**Results for crystals of space group P-3m1 that contain iodine: density, lattice parameter c and volume per atom**

The density, lattice parameter c and volume per atom of 6 crystals of space group P-3m1 that contain iodine were computed with SevenNet, using SevenNet-l3i5, and are shown in the following table.

```
crystal   density (g/cm³)  c (Å)  volume per atom (Å³)
RbAgI2              4.636   8.34                 40.04
KTlI2               4.522   8.76                 45.65
CsTlI2              4.763   9.25                 51.52
SrZrI2              5.990   9.39                 29.99
SrHfI2              7.306   9.47                 29.54
Cs3Sb2I9            4.197  10.72                 50.42
```

Knowing the volume per atom of a crystal in this table tells little about its lattice parameter c. Of the crystals in the table, Cs3Sb2I9 has the largest lattice parameter c (10.72 Å) and RbAgI2 the smallest (8.34 Å).